### Minimum direct gap, effective electron mass and formation energy of selected crystals of space group P2

The minimum direct gap, effective electron mass and formation energy of 8 crystals of space group P2 were calculated with PBEsol, using VASP, and are collected in the table. The mean atomic mass is not a calculated result. It follows from the formula.

| crystal | minimum direct gap (eV) | mean atomic mass (u) | electron mass (mₑ) | formation energy (eV/atom) |
|---|---|---|---|---|
| SiGeSnS6 | 1.08 | 45.8 | 0.218 | -0.220 |
| SiSn3O8 | 1.65 | 42.7 | 0.212 | -1.956 |
| TaVAl2O8 | 1.91 | 34.5 | 2.864 | -2.838 |
| MgCdMo2O8 | 2.41 | 38.1 | 1.767 | -2.083 |
| SiGe3O8 | 2.56 | 31.2 | 0.267 | -1.999 |
| ScNb2InO8 | 3.38 | 39.5 | 1.809 | -2.771 |
| TiSi3Sn2O12 | 3.42 | 31.2 | 0.850 | -2.395 |
| Li6NbAsO8 | 3.44 | 21.1 | 1.422 | -2.206 |

The extremes of formation energy are SiGeSnS6 with -0.220 eV/atom and TaVAl2O8 with -2.838 eV/atom. On the whole, the effective electron mass is smaller where the formation energy is higher. Compare MgCdMo2O8 with TiSi3Sn2O12: the formation energy is -2.083 eV/atom and -2.395 eV/atom respectively, so MgCdMo2O8 has the higher formation energy, yet its effective electron mass is larger (1.767 mₑ against 0.850 mₑ).